The data set covers 19 crystals that contain oxygen. For each of them it gives the effective electron mass and band gap, calculated with PBE using CP2K 2026.2. The geometries come from an earlier relaxation with r2SCAN.

| crystal | structure | electron mass (mₑ) | band gap (eV) |
|---|---|---|---|
| BaSr2Sn4PbO12 | I4/mmm | 0.195 | 1.16 |
| Mg2GeSnO6 | Cc | 0.359 | 2.22 |
| Al2O3 | Pna2_1 | 0.380 | 5.09 |
| Mg2SiO4 | Pnma | 0.414 | 4.87 |
| CaZrIn2O6 | R32 | 0.470 | 2.69 |
| KAlSiO4 | P6_3 | 0.497 | 4.73 |
| LaYMgO4 | I4mm | 0.499 | 2.75 |
| Sr2OF2 | Cmmm | 0.547 | 2.87 |
| SiGeO4 | P321 | 0.586 | 3.91 |
| SiO2 | I4/mmm | 0.612 | 5.42 |
| Si2GePbO8 | P3m1 | 0.626 | 1.34 |
| Si3GeO8 | C2 | 0.647 | 4.98 |
| Zr3HfO8 | Pmm2 | 0.822 | 4.19 |
| ZrHf3O8 | Pm-3m | 0.885 | 3.60 |
| ZrSiO4 | Pmma | 0.954 | 4.15 |
| ZrSiO4 | P2_1/c | 0.972 | 2.57 |
| WSnO5 | I4mm | 1.381 | 2.08 |
| Ta5NbO15 | P1 | 2.677 | 2.89 |
| Ca2YNbO6 | Cc | 2.972 | 3.40 |

At the top end of the effective electron mass range stands Ca2YNbO6 with 2.972 mₑ. The bottom end is BaSr2Sn4PbO12 with 0.195 mₑ. As far as this table goes, band gap does not follow effective electron mass in any clear way. KAlSiO4 and LaYMgO4 have nearly the same effective electron mass (0.497 mₑ and 0.499 mₑ) but clearly different band gap: 4.73 eV against 2.75 eV.

Calculations of this kind do not show whether all of these crystals can be made. Some of them exist only on paper.